### Selected crystals that contain silicon and their calculated Poisson's ratio, longitudinal speed of sound, volume per atom and shear modulus

For 8 crystals that contain silicon, the Poisson's ratio, longitudinal speed of sound, volume per atom and shear modulus given here were obtained from calculations with r2SCAN, performed in the unnamed code.

| crystal | Poisson's ratio | longitudinal speed of sound (km/s) | volume per atom (Å³) | shear modulus (GPa) |
|---|---|---|---|---|
| ZnSiP2 (P-4m2) | 0.2422 | 7.11 | 18.864 | 58.89 |
| Si7Sn (Pm) | 0.2206 | 7.41 | 21.730 | 59.27 |
| SiO2 (P3_121) | 0.0839 | 6.03 | 12.620 | 43.56 |
| SiGe4 (R-3m) | 0.1945 | 5.70 | 22.201 | 58.81 |
| Zr3HfSi8 (Cm) | 0.1967 | 6.83 | 16.609 | 99.35 |
| TiSiO4 (F-43m) | 0.3940 | 9.15 | 20.462 | 27.72 |
| SiGe7 (P-43m) | 0.1938 | 5.52 | 22.421 | 57.33 |
| RuSiGe (P4/nmm) | 0.2687 | 6.21 | 15.137 | 89.88 |

In the present set, the volume per atom offers no clear indication of the shear modulus. Among the crystals in the table, SiGe7 has the largest volume per atom, at 22.421 Å³, and SiO2 has the smallest volume per atom, at 12.620 Å³.